Calculated density of states near the Fermi level, surface energy and work function of films with (001) faces

The table lists the density of states near the Fermi level, surface energy and work function of 11 films with (001) faces, calculated with PBE in VASP.

| crystal | crystal structure | film | DOS within 0.2 eV of the Fermi level (states/eV per atom) | surface energy (J/m²) | work function (eV) |
|---|---|---|---|---|---|
| PdTeSe(001) | C2/m | 17.3 Å | 0.36 | 0.35 | 4.69 |
| Al5Cd(001) | P2/m | 21.6 Å | 0.44 | 0.82 | 4.05 |
| CoNiSiGe(001) | P2_1 | 9.2 Å | 0.48 | 0.98 | 4.45 |
| AlNi(001) | P2_13 | 6.9 Å | 0.50 | 1.77 | 4.41 |
| Nb2MnSi6(001) | C222 | 13.1 Å | 0.51 | 1.94 | 3.82 |
| MnS(001) | rock salt | 15.3 Å | 0.52 | 0.34 | 4.05 |
| Cd2Ni3Sn2(001) | C2/m | 9.8 Å | 0.71 | 0.78 | 4.26 |
| SrCuO2(001) | Cmcm | 6.0 Å | 0.73 | 0.88 | 3.42 |
| Cu2Ru(001) | I4/mmm | 5.8 Å | 0.89 | 1.58 | 4.65 |
| IrMo(001) | Pmma | 9.7 Å | 0.94 | 2.44 | 5.04 |
| Cu2Rh(001) | I4/mmm | 5.5 Å | 1.19 | 1.52 | 4.47 |

IrMo(001) shows the largest work function of the set, 5.04 eV, and SrCuO2(001) the smallest, 3.42 eV. Sorting by surface energy gives no consistent order in work function.